In VASP 6.6.1, we ran r2SCAN calculations on 9 point defects in crystals that contain niobium. The table holds the resulting outward shift of the neighbours, defect formation energy and density of states near the Fermi level.

| crystal | crystal structure | defect | mean outward shift of neighbours (Å) | defect formation energy (eV) | DOS within 0.4 eV of the Fermi level (states/eV per atom) |
|---|---|---|---|---|---|
| TiNbAl5Cu | P4/mmm | Cu vacancy, cell of 31 atoms | 0.00 | 1.162 | 0.634 |
| TaNbW5Mo | R3m | W vacancy (next to 1 Mo, 1 Nb, 3 Ta and 9 W), cell of 31 atoms | -0.02 | 3.755 | 0.528 |
| TiTa3Nb2C3 | Cm | C vacancy (next to 1 Nb and 5 Ta), cell of 26 atoms | 0.05 | 3.067 | 0.469 |
| Nb2Mo2Si5Ge3 | Amm2 | Si vacancy (next to 1 Ge, 3 Mo, 2 Nb and 4 Si), cell of 35 atoms | 0.03 | 2.978 | 0.382 |
| ZrHfNbN3 | I4mm | Nb-on-Hf antisite, cell of 30 atoms | 0.05 | 1.772 | 0.310 |
| Nb7MoN8 | Pmm2 | Nb vacancy (site 5 of 5), cell of 31 atoms | 0.04 | 2.500 | 0.276 |
| HfTaNbC3 | Imm2 | Hf-on-Ta antisite, cell of 30 atoms | 0.03 | -0.907 | 0.269 |
| Ta5NbN6 | Pmm2 | N vacancy (site 3 of 4), cell of 23 atoms | 0.01 | 5.162 | 0.237 |
| NbN | WC type | N vacancy, cell of 35 atoms | 0.01 | 2.095 | 0.223 |

If you sort the crystals by outward shift of the neighbours, the density of states near the Fermi level column shows no clear pattern.

In these calculations the defects are neutral, and the energies assume that atoms are exchanged with the pure elements.